# Crystals that contain lanthanum: mean nearest-neighbour distance, c-axis Drude plasma energy and basal-plane product of resistivity and mean free path

The mean nearest-neighbour distance, c-axis Drude plasma energy and basal-plane product of resistivity and mean free path given here for 6 crystals that contain lanthanum are computed values. They come from r2SCAN calculations carried out with the unnamed plane-wave code. The mean atomic mass is not a calculated result. It follows directly from the chemical formula.

| crystal | mean nearest-neighbour distance (Å) | mean atomic mass (u) | c-axis Drude plasma energy (eV) | basal-plane product of resistivity and mean free path (×10⁻¹⁶ Ω m²) |
|---|---|---|---|---|
| LiLaSi3 (I4mm) | 2.63 | 46.02 | 2.15 | 9.4 |
| LaAlGa (P-6m2) | 2.80 | 78.54 | 3.37 | 16.7 |
| LaNi2B2C (I4/mmm) | 1.90 | 48.32 | 3.80 | 10.3 |
| LaNi2Si2 (I4/mmm) | 2.50 | 62.49 | 5.12 | 12.5 |
| LaC2 (I4/mmm) | 1.74 | 54.31 | 6.56 | 15.0 |
| LaO2 (I4/mmm) | 2.14 | 56.97 | 8.51 | 149.8 |

The mean nearest-neighbour distance of LaAlGa is the largest in this set, at 2.80 Å. At the other end, LaC2 has a mean nearest-neighbour distance of 1.74 Å. The c-axis Drude plasma energy generally decreases with increasing mean nearest-neighbour distance. This holds for most, though not necessarily all, of the crystals. The trend does not hold for LaAlGa and LiLaSi3. LaAlGa has a larger mean nearest-neighbour distance than LiLaSi3 (2.80 Å and 2.63 Å). Its c-axis Drude plasma energy of 3.37 eV is still higher than the 2.15 eV of LiLaSi3.